The following values of density of states near the Fermi level and defect formation energy were calculated for 6 point defects in crystals that contain gallium with PBE, using Quantum ESPRESSO 7.5.

| crystal | crystal structure | defect | DOS within 0.4 eV of the Fermi level (states/eV per atom) | defect formation energy (eV) |
|---|---|---|---|---|
| TiGa5Co | P4/mmm | Co-on-Ga antisite (12-fold site), cell of 28 atoms | 0.4 | −0.859 |
| AlGaAsN | P3m1 | Li interstitial, cell of 33 atoms | 0.1 | 0.004 |
| AlGaSbP | R3m | Ga-on-Al antisite, cell of 28 atoms | 0.1 | 0.112 |
| Ga2SbP | P3m1 | Sb-on-P antisite, cell of 36 atoms | 0.1 | 0.303 |
| GaPt6Sn | P4/mmm | Pt vacancy (next to 8 Pt and 4 Sn), cell of 31 atoms | 0.5 | 0.834 |
| CaGa2GeTe | P6_3mc | Ga-on-Te antisite, cell of 30 atoms | 0.2 | 1.596 |

Within this set, the density of states near the Fermi level does not follow the defect formation energy in any clear way. The defect formation energy ranges from −0.859 eV for the Co-on-Ga antisite in TiGa5Co to 1.596 eV for the Ga-on-Te antisite in CaGa2GeTe. Neutral defects are assumed throughout. The reference for exchanged atoms is the pure elements.